Minimum direct gaps were calculated for 7 crystals that contain tellurium with G0W0@PBE in VASP and are collected below. Structures relaxed beforehand with PBEsol. The mean atomic mass column comes from the formula, not from the calculations.

```
crystal      structure  minimum direct gap (eV)  mean atomic mass (u)
MgZnTeSe          P3m1                    2.698                 74.06
ScBiTeO2          I4mm                    2.457                 82.71
MgZnTe2            R3m                    2.415                 86.22
ZrTeO4            Cmmm                    2.381                 47.14
In2Te5            I4/m                    1.289                123.95
Li3GaPbTe4       P-43m                    1.093                 89.79
Ga2Tl2Te3Se       Fmm2                    0.796                126.25
```

MgZnTeSe has the largest minimum direct gap in the table, 2.698 eV. Ga2Tl2Te3Se has the smallest, 0.796 eV. In most rows a larger minimum direct gap goes with a lower mean atomic mass. Exception: ScBiTeO2 has the larger minimum direct gap (2.457 eV vs 2.381 eV for ZrTeO4), but its mean atomic mass is higher (82.71 u vs 47.14 u). Minimum direct gap is almost the same for MgZnTe2 and ZrTeO4, 2.415 eV and 2.381 eV. Mean atomic mass differs clearly: 86.22 u and 47.14 u.